Calculated Fermi velocity, linear thermal expansion coefficient at 300 K, Debye temperature and density of states near the Fermi level of 6 crystals of space group Cmmm (PBEsol, VASP).

```
crystal  mean Fermi velocity (×10⁵ m/s)  linear thermal expansion at 300 K (×10⁻⁶/K)  elastic Debye temperature (K)  DOS within 0.2 eV of the Fermi level (states/eV per atom)
VAl                                 3.7                                            9                          582.4                                                       0.62
TiAl3                               4.5                                           12                          552.8                                                       0.55
NbMo3                               7.2                                            5                          439.5                                                       0.50
VMo                                 5.3                                            6                          429.7                                                       0.85
TaW3                                7.5                                            5                          349.5                                                       0.37
TaNbMo2                             6.3                                            6                          345.5                                                       0.64
```

- The 3 crystals that contain molybdenum have a mean linear thermal expansion coefficient at 300 K of 6 ×10⁻⁶/K, the others one of 9 ×10⁻⁶/K.
- A larger linear thermal expansion coefficient at 300 K tends to go with a lower Fermi velocity, with some exceptions.
- The trend does not hold for TiAl3 and VAl. TiAl3 has the larger linear thermal expansion coefficient at 300 K, 12 ×10⁻⁶/K against 9 ×10⁻⁶/K, but its Fermi velocity is higher, 4.5 ×10⁵ m/s against 3.7 ×10⁵ m/s.